The table lists the work function and mean nearest-neighbour distance of 7 films that contain tungsten, calculated with WC in SIESTA.

| crystal | crystal structure | film | work function (eV) | mean nearest-neighbour distance (Å) |
|---|---|---|---|---|
| W3Mo2Si10(001) | Fmmm | 11.3 Å | 4.20 | 2.546 |
| Nb5W2Mo3(100) | – | 8 Å, W at the surface | 3.40 | 2.669 |
| AgW2(001) | Fmmm | 20.8 Å | 5.51 | 2.706 |
| TiWO4(100) | Pmma | 3.9 Å | 4.41 | 1.857 |
| HfWO4(010) | Pmmm | 10.3 Å | 3.25 | 1.982 |
| NbW(100) | Cmmm | 9.6 Å | 3.28 | 2.701 |
| WO2(100) | rutile | 7.5 Å | 5.87 | 1.942 |

The largest mean nearest-neighbour distance belongs to AgW2(001) (2.706 Å), the smallest to TiWO4(100) (1.857 Å). In this table, the work function and the mean nearest-neighbour distance show no clear relation.